Computed density of states near the Fermi level and volume per atom for crystals of two elements

Listed below are 14 crystals of two elements together with their density of states near the Fermi level and volume per atom. These quantities were computed at the HISS level, and the unnamed code was used for all calculations.

```
crystal,DOS within 0.2 eV of the Fermi level (states/eV per atom),volume per atom (Å³)
Cu2Ru (CdI2 type),0.4,12.45
CdPt3 (Cu3Au type),0.7,15.84
IrRu3 (P6_3/mmc),0.6,13.19
Al7Ir (Cmmm),0.3,14.98
Nb2W (I4/mmm),0.8,17.07
PtRh2 (Immm),1.0,13.91
Al7Cu (Cmmm),0.3,15.56
WGe2 (I4/mmm),0.1,14.71
Pt2Rh (I4/mmm),0.9,14.53
V3Ge (Pm-3n),0.7,12.98
CoNi (CsCl type),0.6,11.45
Au2Pt (Immm),0.3,16.60
TiSi2 (Fddd),0.3,13.66
TiSi (NiAs type),0.4,14.47
```

For the crystals in the table, the volume per atom gives no clear indication of the density of states near the Fermi level. The largest volume per atom in the table is found for Nb2W (17.07 Å³), and the smallest for CoNi (11.45 Å³). A similar volume per atom does not imply a similar density of states near the Fermi level, as shown by WGe2 (14.71 Å³, 0.1 states/eV per atom) and Pt2Rh (14.53 Å³, 0.9 states/eV per atom).